The table lists band gap, volume per atom and density for 13 crystals that contain silver. All values were calculated with optPBE-vdW in VASP.

| crystal | structure | band gap (eV) | volume per atom (Å³) | density (g/cm³) |
|---|---|---|---|---|
| Cu3Ag3Pt | Cmcm | 0.00 | 15.205 | 11.067 |
| ZnAgAuGeTe4 | P2 | 0.00 | 31.669 | 6.248 |
| Cu2Ag | I4/mmm | 0.00 | 14.195 | 9.162 |
| CuAgHgSiSe4 | I-4 | 0.00 | 25.351 | 5.862 |
| ZnAgAuGeTe4 | I-4 | 0.00 | 31.685 | 6.245 |
| ZnCuAgSiSe4 | I-4 | 0.15 | 23.762 | 5.073 |
| InAgO2 | R-3m | 0.27 | 15.433 | 6.851 |
| Zn2GaAgSe4 | I-42m | 0.54 | 24.985 | 5.186 |
| MgCuAgSiSe4 | I-4 | 0.56 | 24.462 | 4.579 |
| Zn4AlGaAg2Se8 | Amm2 | 0.72 | 24.869 | 5.032 |
| Sc3AgAs2Te2 | P-4m2 | 0.89 | 29.279 | 4.592 |
| AlAgTe2 | I-42d | 1.02 | 31.798 | 5.092 |
| Ag2C2SN2O | Pm | 2.04 | 18.378 | 3.567 |

AlAgTe2 has the largest volume per atom in the table, 31.798 Å³. Cu2Ag has the smallest, 14.195 Å³. No clear link between density and volume per atom appears here. Density comes from mean atomic mass over volume per atom. Taking u and Å³, the factor 1.6605 converts the result to g/cm³. Not all of these crystals need be possible to make, and such calculations do not settle it. Some exist only on paper.